### Crystals of two elements: degree of spin polarisation near the Fermi level and maximum atomic spin moment

The following table contains the degree of spin polarisation near the Fermi level and maximum atomic spin moment of 9 crystals of two elements. None of the values are measured. They were obtained from calculations with PBEsol in GPAW 26.7.0. Before these calculations, the structures had been relaxed with PBE.

```
crystal              degree of spin polarisation (%)  max. spin moment of an atom (μB)
Co2Mo (cubic Laves)                               29                               0.7
CrH2 (fluorite)                                   12                               0.7
Co3Ru (Cu3Au type)                                 4                               1.0
Mn3Sn (P6_3/mmc)                                  13                               1.6
CoCu (WC type)                                    67                               1.7
Co3Rh (Cu3Au type)                                50                               1.8
FePt9 (P-6m2)                                      1                               2.9
FePt3 (Cu3Au type)                                36                               3.2
MnSn (P4/mmm)                                     25                               3.2
```

Sorting the crystals by maximum atomic spin moment reveals no consistent pattern in their degree of spin polarisation near the Fermi level. The 4 crystals that contain cobalt have a mean maximum atomic spin moment of 1.3 μB, compared with 2.3 μB for the others.